# Crystals of space group P3m1 that contain palladium: longitudinal speed of sound, transverse speed of sound, elastic constant C33 and elastic constant C12

Listed here are 13 crystals of space group P3m1 that contain palladium with their longitudinal speed of sound, transverse speed of sound, elastic constant C33 and elastic constant C12. All values were calculated with PET-OMat-S in UPET.

```
crystal     longitudinal speed of sound (km/s)  transverse speed of sound (km/s)  C33 (GPa)  C12 (GPa)
NiPd2WSi2                                  4.5                             1.493      315.1     212.47
Ni3PdSiGe                                  5.3                             2.467      199.8     184.45
NiPd2PtSi2                                 4.7                             2.232      140.8     152.59
Fe2Co7Pd                                   4.9                             2.420      263.9     140.31
CuAuPd2                                    4.0                             1.813      237.2     133.77
CoNiPd                                     5.4                             2.869      334.0     131.62
CoPdRuSi6                                  6.1                             2.730      199.9     121.22
CuPd2Sn                                    3.7                             1.436      183.5      89.41
InCoAgPd                                   3.8                             1.725      182.9      86.95
CuPd2Sb                                    3.7                             1.557      176.3      84.81
InAgAuPd                                   3.1                             1.244      161.8      73.38
InCuAgPd                                   3.6                             1.591      163.5      72.20
InPdSn                                     3.3                             1.625      150.8      57.49
```

On the whole, the longitudinal speed of sound follows the transverse speed of sound, with a higher transverse speed of sound usually accompanied by a higher longitudinal speed of sound. For InPdSn and NiPd2WSi2, the tendency is reversed. Although InPdSn has the higher transverse speed of sound (1.625 km/s against 1.493 km/s), its longitudinal speed of sound of 3.3 km/s is lower than that of NiPd2WSi2, 4.5 km/s.

Averaged over the 4 crystals that contain indium, the longitudinal speed of sound is 3.5 km/s, compared with 4.7 km/s for the rest. For longitudinal speed of sound, the extremes are CoPdRuSi6 with 6.1 km/s and InAgAuPd with 3.1 km/s.